## Band gap and mean nearest-neighbour distance of crystals that contain magnesium

Here is a table of 12 crystals that contain magnesium with their band gap and mean nearest-neighbour distance, all calculated with PBE in VASP 6.6.1. With PBE, calculated band gaps tend to come out smaller than the measured ones. Some of these crystals exist only on paper, and calculations like these do not show whether all of them can be made.

| crystal | structure | band gap (eV) | mean nearest-neighbour distance (Å) |
|---|---|---|---|
| MgCdB4C4 | P2/m | 0.5 | 1.7537 |
| MgZr11Si8 | P4/m | 0.0 | 2.6400 |
| MgAl | CsCl type | 0.0 | 2.9327 |
| Mg2Zn3Cd2HgTe8 | Cm | 0.8 | 2.7342 |
| Mg3Al | Cu3Au type | 0.0 | 3.0966 |
| MgSnB2O6 | R-3 | 3.6 | 1.5330 |
| RbNa3Mg4F12 | Im-3m | 6.2 | 2.1560 |
| Mg2Sb3 | P-3m1 | 0.0 | 2.9964 |
| MgMn6Al3As3 | P-6m2 | 0.0 | 2.5668 |
| MgCd2S3 | I-4m2 | 1.7 | 2.5177 |
| MgZn2Cd2S5 | C2/m | 0.2 | 2.5633 |
| MgScSe2I | I-4m2 | 1.7 | 2.6851 |

In most cases, a crystal whose band gap is larger has a mean nearest-neighbour distance that is smaller. Mg2Zn3Cd2HgTe8 goes against this. Its band gap is larger than that of MgMn6Al3As3 (0.8 eV against 0.0 eV), yet its mean nearest-neighbour distance is larger (2.7342 Å against 2.5668 Å). A similar case is MgScSe2I against MgZn2Cd2S5. The band gap of MgScSe2I is larger (1.7 eV versus 0.2 eV), but its mean nearest-neighbour distance of 2.6851 Å is larger than the 2.5633 Å of MgZn2Cd2S5. The mean nearest-neighbour distance is largest for Mg3Al, with 3.0966 Å, and smallest for MgSnB2O6, with 1.5330 Å.